The table below lists the Debye temperature and mean nearest-neighbour distance of 12 crystals of space group P-43m that contain carbon, all calculated with r2SCAN in the unnamed plane-wave code.

| crystal | elastic Debye temperature (K) | mean nearest-neighbour distance (Å) |
|---|---|---|
| GePb4C3 | 241.2 | 2.3941 |
| Ge7C | 405.3 | 2.2316 |
| Si3SnC4 | 864.4 | 1.9398 |
| GeSn4C3 | 389.2 | 2.2833 |
| GeC7 | 1441.9 | 1.6492 |
| SnC7 | 1022.0 | 1.7138 |
| Ge5C3 | 585.7 | 2.0841 |
| Sn5C3 | 312.3 | 2.3309 |
| Ge3C5 | 882.9 | 1.7773 |
| SiSn3C4 | 565.9 | 2.0218 |
| Ta4GeC3 | 209.5 | 2.1529 |
| MgBe7C4 | 1276.9 | 1.9171 |

Look down the table and a trend appears: crystals whose mean nearest-neighbour distance is larger usually have a Debye temperature that is lower. Not every crystal fits. GeSn4C3 has a mean nearest-neighbour distance of 2.2833 Å and Ta4GeC3 one of 2.1529 Å, so the mean nearest-neighbour distance of GeSn4C3 is larger. Yet the Debye temperature of GeSn4C3 is higher: 389.2 K against 209.5 K.